Below are the change in volume per atom, distance to the site's neighbours and maximum gap near the Fermi level of 6 zinc-doped crystals, obtained from r2SCAN+D4 calculations in the unnamed plane-wave code.

```
crystal   crystal structure                      defect  change in volume (%)  mean distance to neighbours (Å)  max. gap near the Fermi level (eV)
AlAg2BS4                I-4  Zn-doped, cell of 40 atoms                 2.504                           2.2841                                2.58
AlAgO2                 R-3m  Zn-doped, cell of 28 atoms                 1.297                           2.0551                                1.96
LaAlO3                 R-3c  Zn-doped, cell of 70 atoms                 0.922                           1.9969                                4.30
Ga7As3P4                 R3  Zn-doped, cell of 28 atoms                -0.251                           2.3792                                1.67
AlGaBAs3               P3m1  Zn-doped, cell of 54 atoms                -0.328                           2.3754                                0.52
LiAuS                  Fddd  Zn-doped, cell of 24 atoms                -0.469                           2.3710                                1.60
```

The distance to the site's neighbours broadly decreases as the maximum gap near the Fermi level increases across the table. The trend does not hold for Zn-doped AlAg2BS4 relative to Zn-doped AlAgO2. The maximum gap near the Fermi level is larger for Zn-doped AlAg2BS4 (2.58 eV) than for Zn-doped AlAgO2 (1.96 eV), while the distance to the site's neighbours is larger for Zn-doped AlAg2BS4 (2.2841 Å) than for Zn-doped AlAgO2 (2.0551 Å). At the top of the distance to the site's neighbours scale stands Zn-doped Ga7As3P4 with 2.3792 Å, at the bottom Zn-doped LaAlO3 with 1.9969 Å.